# Point defects in crystals that contain germanium: maximum gap near the Fermi level and maximum atomic spin moment

Each row is one of 10 point defects in crystals that contain germanium, and the columns give its maximum gap near the Fermi level and maximum atomic spin moment as calculated with AM05 using SIESTA 5.4.2. Before these calculations, the structures had been relaxed with a different method, PBEsol.

```
crystal	crystal structure	defect	max. gap near the Fermi level (eV)	max. spin moment of an atom (μB)
Ge3N4	P6_3/m	Ge vacancy, cell of 27 atoms	1.268	0.98
Si4GeSnN8	Pm	Si vacancy (site 1 of 4), cell of 27 atoms	1.959	0.89
HfGeSn2O8	Immm	Sn vacancy, cell of 23 atoms	1.040	0.86
SiGeO4	Cmmm	25% N, +2% biaxial strain in the (001) plane	1.067	0.81
GeSnO4	Cmmm	Sn vacancy, cell of 23 atoms	0.809	0.77
Ge2SiN4	P2_1/m	Ge vacancy (site 2 of 2), cell of 27 atoms	2.386	0.77
GeSn3O8	Cmmm	Sn vacancy (site 2 of 2), cell of 23 atoms	1.003	0.56
ZnGeO3	R-3	Zn vacancy, cell of 39 atoms	2.588	0.17
ZrHfGeSnO8	I-4	Al-doped, cell of 48 atoms	3.468	0.11
Mg2Ge	antifluorite	Mg vacancy, cell of 23 atoms	0.358	0.00
```

The maximum gap near the Fermi level ranges from 0.358 eV for the Mg vacancy in Mg2Ge up to 3.468 eV for Al-doped ZrHfGeSnO8. Knowing the maximum gap near the Fermi level of a crystal here tells you little about its maximum atomic spin moment.